### Degree of spin polarisation near the Fermi level and density of states near the Fermi level for a set of crystals that contain nickel

Table entries give the degree of spin polarisation near the Fermi level and density of states near the Fermi level for 14 crystals that contain nickel. These values come from WC calculations carried out in FLEUR. The structures were not relaxed at the level used here. They were relaxed beforehand with PBEsol. The mean atomic mass is determined by the formula and does not depend on the calculations.

```
crystal             degree of spin polarisation (%)  mean atomic mass (u)  DOS within 0.2 eV of the Fermi level (states/eV per atom)
MnNi2Sb (P6_3/mmc)                                8                    74                                                        0.6
MnFeCoNi5 (Pmm2)                                 10                    58                                                        0.8
MnFe2Ni2Pt3 (Cmmm)                               28                   109                                                        0.9
FeNiB (Ima2)                                     33                    42                                                        0.8
Mn2CoNi (P4/mmm)                                 42                    57                                                        0.9
Fe2Ni2PdPt3 (Cmmm)                               52                   115                                                        0.9
AlCoNiPt (Pmmm)                                  57                    85                                                        1.0
FeNiPd2 (P4/mmm)                                 63                    82                                                        0.8
CoNiCuPt (Pmmm)                                  63                    94                                                        1.3
CoNiCu2 (Imm2)                                   66                    61                                                        1.1
Fe3NiPt2 (P4/mmm)                                67                   103                                                        1.0
FeCo2Ni4Au (Pmm2)                                67                    76                                                        1.0
Co2Ni3Pd (P3m1)                                  72                    67                                                        1.2
Fe2Co3Ni3 (R-3m)                                 76                    58                                                        1.4
```

The table shows a tendency for the degree of spin polarisation near the Fermi level to grow as the density of states near the Fermi level grows. MnFe2Ni2Pt3 and FeNiPd2 run against this tendency. MnFe2Ni2Pt3 has the higher density of states near the Fermi level (0.9 states/eV per atom against 0.8 states/eV per atom), yet its degree of spin polarisation near the Fermi level is lower (28 % against 63 %). The degree of spin polarisation near the Fermi level ranges from 8 % for MnNi2Sb to 76 % for Fe2Co3Ni3.